Values of Young's modulus, elastic constant C13 and bulk modulus obtained for crystals of space group I4/mmm

Calculations with PET-MAD-S 1.6 in UPET gave the Young's modulus, elastic constant C13 and bulk modulus of 11 crystals of space group I4/mmm, which are collected in the table below.

| crystal | Young's modulus (GPa) | C13 (GPa) | bulk modulus (GPa) |
|---|---|---|---|
| Ti2VCN2 | 378 | 105 | 253.60 |
| Hf4CN2 | 352 | 77 | 191.16 |
| Na4LiH5 | 51 | 8 | 21.85 |
| K2AgF4 | 42 | 36 | 44.88 |
| Nb2VCN2 | 284 | 106 | 253.96 |
| Tl2BC2 | 70 | 27 | 61.63 |
| Sc3GaN4 | 352 | 126 | 200.41 |
| Y2Sc3N5 | 325 | 71 | 163.67 |
| Ti3MoC4 | 404 | 111 | 259.50 |
| Zn3Br4F2 | 39 | 19 | 38.86 |
| Hg5Te4S | 49 | 38 | 50.02 |

No crystal in the table exceeded Sc3GaN4 in elastic constant C13 (126 GPa), and none fell below Na4LiH5 (8 GPa). The table showed a tendency for the bulk modulus to be higher in crystals where the elastic constant C13 was higher.

Compared with Nb2VCN2, Sc3GaN4 had a higher elastic constant C13, 126 GPa against 106 GPa, and yet a lower bulk modulus, 200.41 GPa against 253.96 GPa, contrary to the tendency. Splitting the table gave a mean elastic constant C13 of 97 GPa for the 5 crystals that contain nitrogen and of 40 GPa for the others.